### Formation energy, effective hole mass and effective electron mass of crystals that contain selenium

For 11 crystals that contain selenium we calculated the formation energy, effective hole mass and effective electron mass with PBEsol in GPAW, and the results are gathered in the table below.

| crystal | formation energy (eV/atom) | hole mass (mₑ) | electron mass (mₑ) |
|---|---|---|---|
| MnCdCu4Si2Se8 (Pm) | -0.320 | 0.2 | 0.08 |
| Zn6Cd2TeSeS6 (Pm) | -0.667 | 0.3 | 0.13 |
| Zn6Te4SeS (C2) | -0.487 | 0.2 | 0.10 |
| Rb2SeI3Cl3 (R3m) | -1.038 | 0.9 | 0.40 |
| Na2Se3 (Cmc2_1) | -0.653 | 0.5 | 0.31 |
| Zn8SeS7 (P3m1) | -0.803 | 0.4 | 0.16 |
| Bi2SeO2 (I4/mmm) | -1.025 | 0.5 | 0.16 |
| NaGaSe2 (I-42d) | -0.827 | 0.5 | 0.20 |
| Cd2TeSe (P-4m2) | -0.460 | 0.1 | 0.05 |
| ZnGa2Te2Se2 (C2) | -0.463 | 0.2 | 0.19 |
| Rb2B2SeS5 (P2_1) | -0.738 | 1.3 | 1.35 |

The formation energy ranges from -1.038 eV/atom for Rb2SeI3Cl3 up to -0.320 eV/atom for MnCdCu4Si2Se8. There is a general tendency for the formation energy to be lower in crystals whose effective hole mass is larger, with some exceptions. The tendency does not hold for Rb2B2SeS5 and Bi2SeO2. Although the effective hole mass of Rb2B2SeS5 is larger (1.3 mₑ against 0.5 mₑ), its formation energy is higher than that of Bi2SeO2 (-0.738 eV/atom against -1.025 eV/atom). Averaged over the 3 crystals that contain cadmium, the formation energy is -0.482 eV/atom, compared with -0.754 eV/atom for the rest.